This table holds calculated values of the density of states near the Fermi level, surface energy, work function and mean nearest-neighbour distance for 12 films that contain germanium, obtained with r2SCAN in the unnamed plane-wave code.

```
crystal          crystal structure    film  DOS within 0.2 eV of the Fermi level (states/eV per atom)  surface energy (J/m²)  work function (eV)  mean nearest-neighbour distance (Å)
LaGeSn(100)                  I-4m2   8.7 Å                                                      0.318                   0.71                3.06                                2.822
BaMg2Ge2(100)               I4/mmm   6.9 Å                                                      0.487                   0.97                3.54                                2.805
ZrPtGe2(100)                Pmn2_1   4.1 Å                                                      0.406                   1.18                4.59                                2.620
ScZrGa2Ge2(010)               Amm2   7.7 Å                                                      0.473                   1.21                4.11                                2.735
TiNiGe2(100)                Pmn2_1   7.7 Å                                                      0.589                   1.21                4.42                                2.453
NbGe2(11-20)                P6_222   3.3 Å                                                      0.345                   1.47                4.41                                2.491
WGe2(101)                   I4/mmm   6.1 Å                                                      0.629                   1.67                4.91                                2.637
CoGe(110)                     C2/m  10.6 Å                                                      0.678                   1.70                4.83                                2.332
HfTiSi3Ge(100)                  C2   6.4 Å                                                      0.506                   1.75                4.15                                2.580
WGe(001)                     P2_13  12.5 Å                                                      0.513                   1.83                4.42                                2.512
V2CoRhGe2(100)              Pmn2_1   3.7 Å                                                      1.039                   1.95                4.66                                2.334
WSiGe(010)                    Pmmn   8.1 Å                                                      0.568                   2.02                4.54                                2.578
```

The surface energy ranges from 0.71 J/m² for LaGeSn(100) to 2.02 J/m² for WSiGe(010). In most cases, a crystal with a higher density of states near the Fermi level also has a higher surface energy.

Compared with NbGe2(11-20), BaMg2Ge2(100) has a higher density of states near the Fermi level, 0.487 states/eV per atom against 0.345 states/eV per atom, but a surface energy that is lower, 0.97 J/m² against 1.47 J/m². For the crystals that contain tungsten, 3 in number, the mean surface energy is 1.84 J/m², while the remaining crystals average 1.35 J/m².